Crystals that contain lead: volume per atom and density

VASP 6.6.1 was used to calculate volume per atom and density at the PBE+SOC level for 6 crystals that contain lead, and the table reports the values obtained.

\begin{tabular}{lrrr}
\hline
crystal & structure & volume per atom (Å³) & density (g/cm³) \\
\hline
PbSe & Fmm2 & 58.5 & 4.06 \\
PbS & zinc blende & 36.7 & 5.41 \\
PbTe & rock salt & 35.4 & 7.86 \\
PbTe & CsCl type & 32.1 & 8.67 \\
PbSe & rock salt & 30.0 & 7.93 \\
PbO2 & fluorite & 13.2 & 10.04 \\
\hline
\end{tabular}

On the whole, volume per atom decreases as density increases. Entries with a higher density mostly show a smaller volume per atom. Compare PbTe (CsCl type) (density 8.67 g/cm³, volume per atom 32.1 Å³) with PbSe (rock salt) (density 7.93 g/cm³, volume per atom 30.0 Å³). Here the crystal with the higher density has the larger volume per atom. The mean atomic mass is 167.40 u for PbTe (CsCl type) and 143.09 u for PbSe (rock salt). This difference accounts for the higher density of PbTe (CsCl type), despite its larger volume per atom, because density equals mean atomic mass over volume per atom. The largest volume per atom in the table belongs to PbSe (Fmm2) (58.5 Å³), the smallest to PbO2 (13.2 Å³).